## Computed volume per atom and Drude plasma energy for crystals of three elements

We calculated the volume per atom and Drude plasma energy of 11 crystals of three elements using r2SCAN as implemented in the unnamed code. The table below collects the values.

| crystal | volume per atom (Å³) | Drude plasma energy (eV) |
|---|---|---|
| Cu2AgIr (P3m1) | 13.77 | 6.904 |
| NbRhIr2 (P4/mmm) | 14.70 | 5.644 |
| YAuSn (P6_3mc) | 23.54 | 1.579 |
| TiTa2Al (P4/mmm) | 16.94 | 4.541 |
| ZrZnNi4 (F-43m) | 12.60 | 2.909 |
| Zr2TiAl (P4/mmm) | 19.93 | 4.683 |
| InAuSn (half-Heusler) | 24.33 | 6.691 |
| CuIrW2 (Pmm2) | 14.36 | 5.046 |
| Cu2RhIr (P3m1) | 12.98 | 5.949 |
| TiTaMo2 (P2/m) | 16.29 | 6.727 |
| SrCuO2 (P4/mmm) | 13.15 | 4.124 |

There was no obvious pattern connecting the Drude plasma energy to the volume per atom in this set. Similar Drude plasma energies did not mean similar volumes per atom: InAuSn and TiTaMo2 had 6.691 eV and 6.727 eV, but 24.33 Å³ and 16.29 Å³. The Drude plasma energy ranged from 1.579 eV for YAuSn to 6.904 eV for Cu2AgIr.